## Computed mean nearest-neighbour distances for crystals that contain gallium

For 16 crystals that contain gallium, the table gives the mean nearest-neighbour distances as obtained from PBE+D3(BJ) calculations carried out with VASP 6.6.1. Unlike the other columns, the mean atomic mass needs no calculation. It is fixed by the formula alone.

```
crystal,mean atomic mass (u),mean nearest-neighbour distance (Å)
GaIn3Se3S (P3m1),85.4,2.586
GaSbTeSe2 (Cm),95.4,2.725
GaCuSb2S5 (P3m1),59.7,2.553
GaTe (rock salt),98.7,2.909
GaB3P2N2 (Cm),24.0,1.634
GaAuTe2 (P-6m2),130.5,2.723
Ga2InAs2P (P3m1),72.5,2.445
GaB5P2N4 (Amm2),20.1,1.561
GaAgBr4 (Cmcm),82.9,2.433
GaBi5Te5Se4 (P3m1),137.9,2.954
Ga4As2PN (Pmm2),59.2,2.136
Ga2In2TeSeS2 (P3m1),80.0,2.566
Ga2TeSe (P6_3mc),86.5,2.512
GaSe (R3m),74.3,2.460
TaGaSe4 (P2/m),94.4,2.558
Sr3Ga2Cl2O5 (I4/mmm),46.1,2.284
```

- The mean nearest-neighbour distance ranges from 1.561 Å for GaB5P2N4 to 2.954 Å for GaBi5Te5Se4.
- If the crystals are compared in pairs, the one with the larger mean nearest-neighbour distance mostly has the higher mean atomic mass too.
- GaCuSb2S5 and GaAgBr4 show that the rule can fail. The mean nearest-neighbour distance is larger for GaCuSb2S5 (2.553 Å) than for GaAgBr4 (2.433 Å), whereas the mean atomic mass is lower for GaCuSb2S5 (59.7 u) than for GaAgBr4 (82.9 u).